Table of bulk modulus and Young's modulus for crystals that contain oxygen

This table lists the bulk modulus and Young's modulus of 16 crystals that contain oxygen, as calculated with PBE in the unnamed code.

```json
[
  {"crystal": "Cu4SO", "structure": "P-43m", "bulk modulus (GPa)": 85.6, "Young's modulus (GPa)": 13},
  {"crystal": "Rb3KNiHgO4", "structure": "Amm2", "bulk modulus (GPa)": 24.3, "Young's modulus (GPa)": 31},
  {"crystal": "Cu2SiO3", "structure": "Cmc2_1", "bulk modulus (GPa)": 55.0, "Young's modulus (GPa)": 46},
  {"crystal": "Al2SnPbO6", "structure": "P4/mmm", "bulk modulus (GPa)": 164.4, "Young's modulus (GPa)": 72},
  {"crystal": "AuB3O6", "structure": "C2", "bulk modulus (GPa)": 88.5, "Young's modulus (GPa)": 76},
  {"crystal": "BiVO4", "structure": "Pbcn", "bulk modulus (GPa)": 74.8, "Young's modulus (GPa)": 83},
  {"crystal": "YCd4AsO4", "structure": "P4/mmm", "bulk modulus (GPa)": 82.2, "Young's modulus (GPa)": 86},
  {"crystal": "In2CO", "structure": "P3m1", "bulk modulus (GPa)": 96.0, "Young's modulus (GPa)": 91},
  {"crystal": "GaInCdO4", "structure": "Imma", "bulk modulus (GPa)": 136.5, "Young's modulus (GPa)": 133},
  {"crystal": "ZnNi3O4", "structure": "Pm-3n", "bulk modulus (GPa)": 197.3, "Young's modulus (GPa)": 167},
  {"crystal": "SrCaSn2O6", "structure": "P4/mmm", "bulk modulus (GPa)": 145.8, "Young's modulus (GPa)": 210},
  {"crystal": "AlInO3", "structure": "R3m", "bulk modulus (GPa)": 182.0, "Young's modulus (GPa)": 222},
  {"crystal": "PbTiO3", "structure": "cubic perovskite", "bulk modulus (GPa)": 173.2, "Young's modulus (GPa)": 232},
  {"crystal": "ReMoO6", "structure": "P4mm", "bulk modulus (GPa)": 177.9, "Young's modulus (GPa)": 236},
  {"crystal": "CaTiO3", "structure": "cubic perovskite", "bulk modulus (GPa)": 176.1, "Young's modulus (GPa)": 261},
  {"crystal": "Si3GeO8", "structure": "P2/m", "bulk modulus (GPa)": 251.4, "Young's modulus (GPa)": 428}
]
```

With 428 GPa, Si3GeO8 has the highest Young's modulus listed, while Cu4SO has the lowest at 13 GPa. In most cases, the crystals whose bulk modulus is higher also have a higher Young's modulus. Against the tendency, Al2SnPbO6 has a higher bulk modulus than YCd4AsO4 (164.4 GPa against 82.2 GPa) and still a Young's modulus that is lower, 72 GPa against 86 GPa.